The density, formation energy and mean nearest-neighbour distance of crystals that contain sulfur, calculated

The table gives density, formation energy and mean nearest-neighbour distance for 10 crystals that contain sulfur, calculated with HSE06 in the unnamed plane-wave code. Mean atomic mass is not a calculated result. It follows from the formula.

```
crystal,structure,mean atomic mass (u),density (g/cm³),formation energy (eV/atom),mean nearest-neighbour distance (Å)
ScAgS2,P3m1,54,4.286,-1.433,2.518
Sn2TeS3,R-3m,77,4.880,-0.327,2.634
ScSbS2,C2/c,58,4.049,-1.290,2.572
ZnCu2SiSe2S2,C2,55,4.637,-0.620,2.254
YScAg2S4,Cmm2,60,4.821,-1.454,2.592
ScInS2,P6_3/mmc,56,4.113,-1.474,2.731
Ga2CuAgTe2SeS,P1,85,5.527,-0.491,2.445
Pb2Se3S,Fmm2,114,7.195,-0.340,2.580
CdCu2SnSe2S2,Fmm2,73,5.208,-0.518,2.409
Ga2GeS,I-42d,61,4.542,-0.362,2.430
```

At the top of the range in formation energy stands Sn2TeS3, with −0.327 eV/atom. At the bottom stands ScInS2, with −1.474 eV/atom. A higher mean atomic mass tends to go with a higher formation energy, though not in every case. One exception: YScAg2S4 has a higher mean atomic mass than ZnCu2SiSe2S2, 60 u against 55 u, but a lower formation energy, −1.454 eV/atom against −0.620 eV/atom. Likewise for ScInS2 and ScAgS2. The mean atomic mass of ScInS2 is higher (56 u against 54 u), but its formation energy is lower (−1.474 eV/atom against −1.433 eV/atom). ZnCu2SiSe2S2 and ScInS2 have nearly the same mean atomic mass (55 u and 56 u) but clearly different formation energy: −0.620 eV/atom against −1.474 eV/atom. The 4 crystals that contain scandium have a mean formation energy of −1.413 eV/atom. The others average −0.443 eV/atom.